**Density of states near the Fermi level, substitution energy and maximum atomic spin moment in a set of point defects in crystals that contain chromium**

This table covers density of states near the Fermi level, substitution energy and maximum atomic spin moment for 8 point defects in crystals that contain chromium. The numbers come from calculations. They were run in Quantum ESPRESSO with PBEsol.

| crystal | crystal structure | defect | DOS within 0.4 eV of the Fermi level (states/eV per atom) | substitution energy (eV) | max. spin moment of an atom (μB) |
|---|---|---|---|---|---|
| Cr2CuS4 | spinel | Al-doped, cell of 28 atoms | 0.31 | -1.492 | 2.5 |
| Ti2CrCN2 | P-3m1 | B-doped, cell of 24 atoms | 0.36 | 1.008 | 2.0 |
| Ti3CrN4 | P4/mmm | Cl-doped, cell of 32 atoms | 0.41 | 3.893 | 2.0 |
| CrN | rock salt | W-doped, cell of 32 atoms | 0.86 | 0.294 | 1.9 |
| CrO2 | P4_2/mnm | Fe-doped, cell of 24 atoms | 0.49 | 2.376 | 1.7 |
| Sr3CrN3 | P6_3/m | Fe-doped, cell of 28 atoms | 0.32 | 1.083 | 1.4 |
| CrW2MoN4 | Cm | C-doped, cell of 24 atoms | 0.56 | 0.482 | 0.8 |
| Cr3Si | Fm-3m | Mo-doped, cell of 32 atoms | 0.95 | 0.519 | 0.7 |

- There is an inverse trend here. Where the maximum atomic spin moment is larger, the density of states near the Fermi level is mostly lower.
- Cl-doped Ti3CrN4 and Fe-doped Sr3CrN3 break this trend. Cl-doped Ti3CrN4 has the larger maximum atomic spin moment of the two, 2.0 μB against 1.4 μB. Yet its density of states near the Fermi level is higher: 0.41 states/eV per atom against 0.32 states/eV per atom.
- Mo-doped Cr3Si has the highest density of states near the Fermi level in the table, at 0.95 states/eV per atom. Al-doped Cr2CuS4 has the lowest, at 0.31 states/eV per atom.

Each defect is neutral. The energies assume that atoms go to or come from the pure elements.